**Results for crystals of three elements: effective electron mass, minimum direct gap and effective hole mass**

Values of effective electron mass, minimum direct gap and effective hole mass for 11 crystals of three elements are given below. They were calculated with GPAW 26.7.0 at the RPBE level. The geometries used here come from a prior PBE relaxation. The mean atomic mass is not a calculated result. It follows from the formula.

| crystal | mean atomic mass (u) | electron mass (mₑ) | minimum direct gap (eV) | hole mass (mₑ) |
|---|---|---|---|---|
| Ti3CO8 (P3m1) | 23.63 | 1.331 | 2.730 | 1.814 |
| TiGeO4 (Pmn2_1) | 30.75 | 0.585 | 1.617 | 1.795 |
| TiSiO4 (Pnc2) | 23.32 | 2.298 | 2.601 | 1.521 |
| TiSiC2 (P6_3mc) | 24.99 | 0.382 | 1.047 | 0.690 |
| PbZrO3 (Amm2) | 69.28 | 0.364 | 2.979 | 0.628 |
| MgTeO (R3) | 55.97 | 0.513 | 0.598 | 0.603 |
| SiSnC2 (P6_3mc) | 42.70 | 0.339 | 2.379 | 0.477 |
| ZnPbTe2 (R3m) | 131.94 | 0.441 | 1.461 | 0.437 |
| Sc5AlN6 (P31m) | 27.98 | 0.484 | 0.819 | 0.388 |
| ZrSiC2 (P3m1) | 35.83 | 0.922 | 0.490 | 0.240 |
| ZrSiC2 (P6_3mc) | 35.83 | 0.233 | 0.715 | 0.235 |

Where the minimum direct gap is larger, the effective hole mass is mostly larger too. An exception: PbZrO3 has a larger minimum direct gap than TiGeO4 (2.979 eV against 1.617 eV), yet its effective hole mass of 0.628 mₑ is smaller than the 1.795 mₑ of TiGeO4.

The mean effective hole mass is 1.455 mₑ for crystals that contain titanium, of which there are 4. For the rest it is 0.430 mₑ. Ti3CO8 and ZrSiC2 (P6_3mc) mark the two ends of the effective hole mass range. The value is 1.814 mₑ for Ti3CO8 and 0.235 mₑ for ZrSiC2 (P6_3mc).